The table lists 7 magnesium vacancies in crystals that contain oxygen. For each one it gives the defect formation energy, outward shift of the neighbours and maximum shift of a host atom. All values were calculated with SevenNet-0 in SevenNet 0.13.0.

```json
[
  {"crystal": "MgO", "crystal structure": "rock salt", "defect": "Mg vacancy, cell of 53 atoms", "defect formation energy (eV)": 6.99, "mean outward shift of neighbours (Å)": 0.127, "max. shift of a host atom (Å)": 0.13},
  {"crystal": "Mg3ZnO4", "crystal structure": "R-3m", "defect": "Mg vacancy (site 1 of 2), cell of 31 atoms", "defect formation energy (eV)": 7.24, "mean outward shift of neighbours (Å)": 0.123, "max. shift of a host atom (Å)": 0.15},
  {"crystal": "Mg2Hf3O8", "crystal structure": "P6_3mc", "defect": "Mg vacancy (4-fold site), cell of 25 atoms", "defect formation energy (eV)": 7.44, "mean outward shift of neighbours (Å)": 0.213, "max. shift of a host atom (Å)": 0.23},
  {"crystal": "MgTi2O5", "crystal structure": "Cmcm", "defect": "Mg vacancy, cell of 47 atoms", "defect formation energy (eV)": 7.48, "mean outward shift of neighbours (Å)": 0.110, "max. shift of a host atom (Å)": 0.15},
  {"crystal": "MgZnO2", "crystal structure": "Pmc2_1", "defect": "Mg vacancy, cell of 31 atoms", "defect formation energy (eV)": 7.69, "mean outward shift of neighbours (Å)": 0.340, "max. shift of a host atom (Å)": 0.63},
  {"crystal": "MgZn2O3", "crystal structure": "P3m1", "defect": "Mg vacancy (site 2 of 2), cell of 35 atoms", "defect formation energy (eV)": 7.94, "mean outward shift of neighbours (Å)": 0.333, "max. shift of a host atom (Å)": 0.49},
  {"crystal": "Mg2Ga3InO8", "crystal structure": "R-3m", "defect": "Mg vacancy, cell of 27 atoms", "defect formation energy (eV)": 8.31, "mean outward shift of neighbours (Å)": 0.135, "max. shift of a host atom (Å)": 0.19}
]
```

At the top for outward shift of the neighbours stands the Mg vacancy in MgZnO2, with 0.340 Å. At the bottom stands the Mg vacancy in MgTi2O5, with 0.110 Å. The outward shift of the neighbours and the maximum shift of a host atom tend to rise together. Where the outward shift of the neighbours is larger, the maximum shift of a host atom is usually larger too. Not every crystal fits. The Mg vacancy in MgO has a larger outward shift of the neighbours than the Mg vacancy in MgTi2O5, 0.127 Å against 0.110 Å. Yet its maximum shift of a host atom is smaller, 0.13 Å against 0.15 Å. Group the crystals by whether they contain zinc. The 3 that do have a mean outward shift of the neighbours of 0.265 Å. The others have 0.146 Å.